### A look at films that contain indium through their mean nearest-neighbour distance and surface energy

What follows is a table of 15 films that contain indium. For each, the mean nearest-neighbour distance and surface energy come from calculations with SevenNet-0+D3(BJ), carried out in SevenNet 0.13.0.

```
crystal	crystal structure	film	mean nearest-neighbour distance (Å)	surface energy (J/m²)
Sc4InN5(010)	Immm	6.8 Å	2.2210	1.55
Sc3InN4(100)	I4/mmm	4.5 Å	2.1426	1.43
GaInO3(0001)	R-3	14.1 Å	1.9988	1.33
In2O3(0001)	R-3c	7.3 Å	2.0820	1.23
InGaZnO4(11-20)	R3m	6.7 Å	1.9504	1.19
AlGaIn2O6(11-20)	R-3	7.9 Å	1.9379	1.09
Sc3AlIn2N6(100)	C2/m	13.5 Å	2.1549	1.02
InCuO2(11-20)	P6_3/mmc	4.9 Å	1.8943	1.02
Al2Ga2InP5(100)	Imm2	7.8 Å	2.3544	0.97
AlGaInP3(010)	Cm	5.9 Å	2.3671	0.95
Ba3In2O6(101)	I4/mmm	4.1 Å	2.2636	0.81
InP(110)	zinc blende	8.4 Å	2.5239	0.74
GaIn4P5(11-20)	R3m	4.2 Å	2.4663	0.69
GaIn2As3(010)	Cc	6.3 Å	2.5063	0.67
Ga2In3Sb5(100)	C2	20.1 Å	2.7486	0.61
```

As a rule of thumb, the mean nearest-neighbour distance runs against the surface energy here. A crystal whose surface energy is higher mostly has a mean nearest-neighbour distance that is smaller. One exception is Sc4InN5(010). Its surface energy of 1.55 J/m² is higher than the 1.02 J/m² of InCuO2(11-20), but its mean nearest-neighbour distance, at 2.2210 Å, is larger than that of InCuO2(11-20), at 1.8943 Å. Sc3InN4(100) and AlGaIn2O6(11-20) also go against the trend. Although Sc3InN4(100) has the higher surface energy of the two (1.43 J/m² versus 1.09 J/m²), the mean nearest-neighbour distance of Sc3InN4(100) is larger: 2.1426 Å, compared with 1.9379 Å for AlGaIn2O6(11-20). The largest mean nearest-neighbour distance belongs to Ga2In3Sb5(100) (2.7486 Å), while InCuO2(11-20) has the smallest (1.8943 Å).